The data set covers 6 crystals of three elements. For each of them the table gives the c-axis Drude plasma energy, density and product of resistivity and mean free path, calculated with PBEsol in the unnamed plane-wave code.

```json
[
  {"crystal": "TaAl4W", "structure": "P4/mmm", "c-axis Drude plasma energy (eV)": 3.57, "density (g/cm³)": 8.368, "resistivity × mean free path (×10⁻¹⁶ Ω m²)": 9.7},
  {"crystal": "HfNbC2", "structure": "P-6m2", "c-axis Drude plasma energy (eV)": 3.77, "density (g/cm³)": 10.192, "resistivity × mean free path (×10⁻¹⁶ Ω m²)": 10.1},
  {"crystal": "TiMoGe", "structure": "I4/mmm", "c-axis Drude plasma energy (eV)": 4.36, "density (g/cm³)": 7.632, "resistivity × mean free path (×10⁻¹⁶ Ω m²)": 11.9},
  {"crystal": "TiAlC2", "structure": "R-3m", "c-axis Drude plasma energy (eV)": 4.48, "density (g/cm³)": 4.192, "resistivity × mean free path (×10⁻¹⁶ Ω m²)": 8.5},
  {"crystal": "AuPd2Sn", "structure": "P3m1", "c-axis Drude plasma energy (eV)": 4.90, "density (g/cm³)": 12.598, "resistivity × mean free path (×10⁻¹⁶ Ω m²)": 11.5},
  {"crystal": "Cu2AgSn", "structure": "P-6m2", "c-axis Drude plasma energy (eV)": 7.86, "density (g/cm³)": 8.469, "resistivity × mean free path (×10⁻¹⁶ Ω m²)": 7.9}
]
```

The density ranges from 4.192 g/cm³ for TiAlC2 up to 12.598 g/cm³ for AuPd2Sn. Across this table, the product of resistivity and mean free path shows no clear dependence on the density.